Below are 11 crystals of space group Pmm2. For each one the table gives the formation energy, density of states near the Fermi level, volume per atom and density, as calculated with PBEsol in VASP.

```
crystal     formation energy (eV/atom)  DOS within 0.2 eV of the Fermi level (states/eV per atom)  volume per atom (Å³)  density (g/cm³)
Ge5Sn3                           0.036                                                        0.1                  27.1            5.516
AlIn3SbN3                        0.002                                                        0.1                  17.8            6.232
LiBTeO                          -0.732                                                        0.2                  14.4            4.654
TaW3C2N2                        -0.577                                                        0.2                  10.3           15.757
Al4NiIrRu2                      -0.772                                                        0.2                  12.9            9.021
Si3Ge2SnC2                       0.358                                                        0.2                  16.3            4.750
Cd3BiP                           0.112                                                        0.2                  27.2            7.050
BaCaNb2O6                       -2.919                                                        0.2                  13.1            5.809
Ag3Pd3Sn2                       -0.272                                                        0.4                  16.7           10.931
In2B2Bi3P                        0.399                                                        0.4                  25.7            7.341
FeNi2Pd                         -0.050                                                        0.8                  11.8            9.853
```

On the whole, formation energy and volume per atom go together here: where the formation energy is higher, the volume per atom is usually larger too. Counterexample: TaW3C2N2, formation energy -0.577 eV/atom, volume per atom 10.3 Å³, against BaCaNb2O6, formation energy -2.919 eV/atom, volume per atom 13.1 Å³. The formation energy is higher for TaW3C2N2, the volume per atom smaller. For formation energy, the extremes are In2B2Bi3P (0.399 eV/atom), with the highest value, and BaCaNb2O6 (-2.919 eV/atom), with the lowest value.